## Crystals that contain oxygen: formation energy, mean nearest-neighbour distance and density

Below are formation energy, mean nearest-neighbour distance and density of 8 crystals that contain oxygen, calculated with MACE-MPA-0 using MACE 0.3.16. Unlike the other columns, the mean atomic mass needs no calculation beyond the formula. These results say nothing about whether every crystal here can be made. Some are known only on paper.

<table>
<tr><th>crystal</th><th>formation energy (eV/atom)</th><th>mean nearest-neighbour distance (Å)</th><th>mean atomic mass (u)</th><th>density (g/cm³)</th></tr>
<tr><td>SrHf2PbO6 (I-42m)</td><td>-3.144</td><td>2.2047</td><td>74.78</td><td>8.8</td></tr>
<tr><td>CaHfSnPbO6 (Pmm2)</td><td>-2.492</td><td>2.1383</td><td>64.05</td><td>7.5</td></tr>
<tr><td>Eu3Sb5O12 (I-43m)</td><td>-2.097</td><td>2.0534</td><td>62.83</td><td>6.3</td></tr>
<tr><td>SrHfO3 (cubic perovskite)</td><td>-3.523</td><td>2.2418</td><td>62.82</td><td>7.3</td></tr>
<tr><td>SrCaHfIrO6 (I-4)</td><td>-2.648</td><td>2.1265</td><td>59.44</td><td>7.7</td></tr>
<tr><td>ZrO2 (Pbcn)</td><td>-3.500</td><td>2.1038</td><td>41.07</td><td>5.1</td></tr>
<tr><td>BaSO4 (F-43m)</td><td>-2.287</td><td>1.7553</td><td>38.90</td><td>3.9</td></tr>
<tr><td>YScAl2O6 (Imm2)</td><td>-3.379</td><td>1.9533</td><td>28.38</td><td>4.7</td></tr>
</table>

Crystals with a higher density mostly have a larger mean nearest-neighbour distance as well. SrCaHfIrO6 and SrHfO3 go against this: SrCaHfIrO6 has the higher density of the two (7.7 g/cm³ against 7.3 g/cm³), yet its mean nearest-neighbour distance is smaller, 2.1265 Å against 2.2418 Å.